# Calculated surface energy, band gap and electron affinity for films that contain silver

The table below lists the surface energy, band gap and electron affinity of 8 films that contain silver, all of which I calculated with PBEsol in VASP.

\begin{tabular}{lrrrrr}
\hline
crystal & crystal structure & film & surface energy (J/m²) & band gap (eV) & electron affinity (eV) \\
\hline
GaAgTeSe(010) & Cc & 12.9 Å & 0.296 & 1.08 & 4.24 \\
LuAgSe2(001) & P2\_12\_12\_1 & 6.7 Å & 0.464 & 2.03 & 4.05 \\
KAgO2(010) & P2\_1/c & 7.4 Å & 0.717 & 0.31 & 3.76 \\
Na2In3AgS6(010) & C2/m & 5.7 Å & 0.614 & 0.56 & 3.53 \\
LiAgCl2(110) & P4/mmm & 13.3 Å & 0.153 & 1.16 & 3.69 \\
CaAgSb(010) & Pnma & 9.1 Å & 0.832 & 0.38 & 3.34 \\
NaAgBrCl(11-20) & R3m & 8.1 Å & 0.252 & 2.34 & 3.25 \\
AgHF2(11-20) & R-3m & 7.4 Å & 0.184 & 1.84 & 4.17 \\
\hline
\end{tabular}

The electron affinity ranges from 3.25 eV for NaAgBrCl(11-20) to 4.24 eV for GaAgTeSe(010). In this table the electron affinity and the surface energy show no clear relation.